Calculated lattice parameter c and Young's modulus for crystals of space group P-42m

The table lists the lattice parameter c and Young's modulus of 12 crystals of space group P-42m. We calculate all values with PBEsol in VASP 6.6.1.

```
crystal     c (Å)  Young's modulus (GPa)
Cd4TeSe2S    6.13                  41.64
ZnAl2Te4     6.01                  54.83
Al2GaInSb4   6.23                  68.28
Al4Bi2SbAs   6.14                  69.80
Zn4Te2SeS    5.77                  70.77
Zn4TeSeS2    5.61                  76.19
Al4Sb2AsP    5.88                  87.35
Y2ScGaN4     4.81                  89.65
AlGa2InAs4   5.79                  92.79
Ga4AsPN2     5.01                 149.96
Si5Ge2C      5.22                 163.28
AlGaB2N4     4.18                 440.82
```

The highest Young's modulus we find is that of AlGaB2N4, 440.82 GPa, and the lowest Young's modulus is that of Cd4TeSe2S, 41.64 GPa. Crystals with a larger lattice parameter c tend to have a lower Young's modulus.

Al2GaInSb4 does not follow this trend. Its lattice parameter c is larger than that of Cd4TeSe2S (6.23 Å against 6.13 Å), but its Young's modulus is higher (68.28 GPa against 41.64 GPa). Averaged over the 3 crystals that contain nitrogen, the Young's modulus is 226.81 GPa. For the remaining crystals, the mean is 80.55 GPa.